The table below lists the Debye temperature and Poisson's ratio of 14 crystals of space group C2/m that contain nitrogen, calculated with PET-OMAD-S in UPET.

| crystal | elastic Debye temperature (K) | Poisson's ratio |
|---|---|---|
| Y2C3N6 | 508 | 0.31 |
| Ta2Nb4N3 | 448 | 0.30 |
| Sc2GaBiN4 | 501 | 0.28 |
| Hf3Ti2NbN6 | 566 | 0.27 |
| Zr2Hf3N5 | 525 | 0.26 |
| Zr2HfTi3N6 | 665 | 0.26 |
| Hf3NbN4 | 511 | 0.26 |
| LaSc6AlN8 | 694 | 0.25 |
| Hf4TiN5 | 519 | 0.23 |
| Sc3BiN4 | 584 | 0.23 |
| Sc4InN5 | 726 | 0.23 |
| Sc5InN6 | 751 | 0.22 |
| Sc4GaN5 | 789 | 0.22 |
| Sc4AlN5 | 898 | 0.20 |

Y2C3N6 came out with the highest Poisson's ratio, 0.31, while Sc4AlN5 had the lowest Poisson's ratio, 0.20. There was a general trend in the table for the Poisson's ratio to be lower when the Debye temperature was higher.

An exception to this was found in Zr2HfTi3N6 compared with Hf4TiN5: 665 K against 519 K for the Debye temperature, which is higher for Zr2HfTi3N6, but 0.26 against 0.23 for the Poisson's ratio, which is higher for Zr2HfTi3N6. The trend also failed for Hf3Ti2NbN6 and Hf3NbN4. Although Hf3Ti2NbN6 had a higher Debye temperature than Hf3NbN4 (566 K vs. 511 K), the Poisson's ratio of Hf3Ti2NbN6 (0.27) was higher than that of Hf3NbN4 (0.26). Replacing one element by heavier members of its group gave the series Sc4AlN5 0.20, Sc4GaN5 0.22, Sc4InN5 0.23. The Poisson's ratio increased at each step.